### Density of states near the Fermi level, work function and surface energy of films with (11-20) faces that contain palladium from calculation

The table below lists the density of states near the Fermi level, work function and surface energy of 7 films with (11-20) faces that contain palladium. I calculated all values with LDA in VASP 6.6.1.

```
crystal            crystal structure   film  DOS within 0.2 eV of the Fermi level (states/eV per atom)  work function (eV)  surface energy (J/m²)
NiPd(11-20)                     R-3m  6.6 Å                                                        1.6                 4.9                   2.27
CoPdO2(11-20)                   R-3m  8.4 Å                                                        0.5                 5.0                   1.97
AuPd(11-20)                     R-3m  8.4 Å                                                        1.0                 5.4                   1.86
Ni2PdPtSi2(11-20)               P3m1  7.7 Å                                                        0.5                 5.1                   1.85
Al3NiPd(11-20)                  P3m1  6.1 Å                                                        0.4                 4.8                   1.75
PdSb(11-20)                NiAs type  8.1 Å                                                        0.5                 5.0                   1.03
ZnPd(11-20)                     R-3m  8.5 Å                                                        0.4                 4.9                   1.69
```

- A higher density of states near the Fermi level usually goes with a higher surface energy here.
- Compare PdSb(11-20) with Al3NiPd(11-20). Although PdSb(11-20) has the higher density of states near the Fermi level, 0.5 states/eV per atom against 0.4 states/eV per atom, its surface energy of 1.03 J/m² is lower than that of Al3NiPd(11-20), 1.75 J/m².
- The mean surface energy is 1.96 J/m² for the 3 crystals that contain nickel and 1.64 J/m² for all other crystals here.
- I find the highest surface energy for NiPd(11-20), 2.27 J/m², and the lowest for PdSb(11-20), 1.03 J/m².